# A table of lattice parameter a and maximum atomic spin moment for crystals of space group Im-3m that contain fluorine

To get a feel for how such data can be read, we start from a table of 13 crystals of space group Im-3m that contain fluorine. Their lattice parameter a and maximum atomic spin moment were calculated with PBE+U in VASP.

| crystal | a (Å) | max. spin moment of an atom (μB) |
|---|---|---|
| Cs4Co3NiF12 | 8.540 | 2.8 |
| Ni3AsF12 | 7.727 | 1.7 |
| Rb4Mn3ZnF12 | 8.560 | 4.7 |
| Ni3BiF12 | 7.992 | 1.7 |
| Cr3AsF12 | 7.882 | 2.9 |
| Ni3PF12 | 7.627 | 1.7 |
| Mn3IrF12 | 8.000 | 4.3 |
| V3SbF12 | 8.132 | 1.9 |
| Ni3SbF12 | 7.856 | 1.7 |
| Na4NiCu3F12 | 8.002 | 1.8 |
| Rb4MgCo3F12 | 8.320 | 2.8 |
| Mn3AsF12 | 8.026 | 4.5 |
| Ni3NF12 | 7.589 | 1.7 |

As a rule of thumb for this table, a larger maximum atomic spin moment mostly comes with a larger lattice parameter a, even if not every pair of crystals follows it. We should not expect the rule to hold for every pair. For Cr3AsF12 and V3SbF12, the maximum atomic spin moment values are 2.9 μB and 1.9 μB, so Cr3AsF12 has the larger one, but the lattice parameter a values are 7.882 Å and 8.132 Å, and the lattice parameter a of Cr3AsF12 is smaller.